**Results for crystals of three elements: Fermi velocity and density of states near the Fermi level**

For 11 crystals of three elements, we calculated Fermi velocity and density of states near the Fermi level with LDA as implemented in Quantum ESPRESSO, and the results are collected below. Before these calculations, the crystal structures were relaxed with a different method, rev-vdW-DF2. The formula alone gives the mean atomic mass, so that column does not depend on the calculations.

```
crystal  structure  mean atomic mass (u)  mean Fermi velocity (×10⁵ m/s)  DOS within 0.2 eV of the Fermi level (states/eV per atom)
ZnSnS2        P4mm                 62.05                            4.33                                                        0.2
FeCoTe2      P-4m2                 92.49                            2.74                                                        0.7
HgPbS2        Amm2                117.98                            3.94                                                        0.4
Co2NF          R3m                 37.72                            1.53                                                        0.7
Au2ICl        Amm2                139.07                            4.77                                                        0.2
BSbN2        P-6m2                 40.15                            3.54                                                        0.4
TiSeS         P3m1                 52.97                            3.56                                                        0.3
Si2SnC         R3m                 46.72                            9.22                                                        0.3
BSbN2         Cmm2                 40.15                            4.46                                                        0.4
InAuO2        P4mm                 85.95                            2.23                                                        0.6
SiPbSb2        R3m                119.70                            5.05                                                        0.3
```

- As a rule, crystals with a higher Fermi velocity here have a lower density of states near the Fermi level, though not every pair follows it.
- The tendency does not hold for BSbN2 (Cmm2) compared with TiSeS. Although the Fermi velocity of BSbN2 (Cmm2) is higher, at 4.46 ×10⁵ m/s against 3.56 ×10⁵ m/s, its density of states near the Fermi level of 0.4 states/eV per atom is higher than the 0.3 states/eV per atom of TiSeS.
- At one end of the Fermi velocity range we find Si2SnC with 9.22 ×10⁵ m/s, and at the other end Co2NF with 1.53 ×10⁵ m/s.